Here 9 crystals that contain indium are listed with minimum direct gaps. These values were calculated in SIESTA with WC. The crystal structures had been relaxed beforehand with r2SCAN. No calculation enters the mean atomic mass. It is fixed by the composition.

```
crystal	structure	minimum direct gap (eV)	mean atomic mass (u)
Al2In4As5P	P3m1	0.333	76.57
In2BP3	I-4m2	0.366	55.56
AlGa2InP4	Cm	1.098	50.64
AlIn3Cu4O8	P2/m	0.555	47.10
ScInN2	P3m1	0.959	46.95
ScInN2	C2/m	1.401	46.95
Y2GaInO6	R3	2.895	45.83
Sc2GaInN4	Cmmm	0.503	41.31
Sc2Al3InN6	P-3m1	1.881	30.81
```

In most pairs of crystals, the one with the larger minimum direct gap has the lower mean atomic mass. Compare AlGa2InP4 with Sc2GaInN4. The minimum direct gap of AlGa2InP4 is larger: 1.098 eV against 0.503 eV. The mean atomic mass of AlGa2InP4 is higher: 50.64 u against 41.31 u.

Crystals that contain phosphorus number 3. Their minimum direct gap averages 0.599 eV. The rest average 1.366 eV. The minimum direct gap is largest for Y2GaInO6 (2.895 eV). It is smallest for Al2In4As5P (0.333 eV).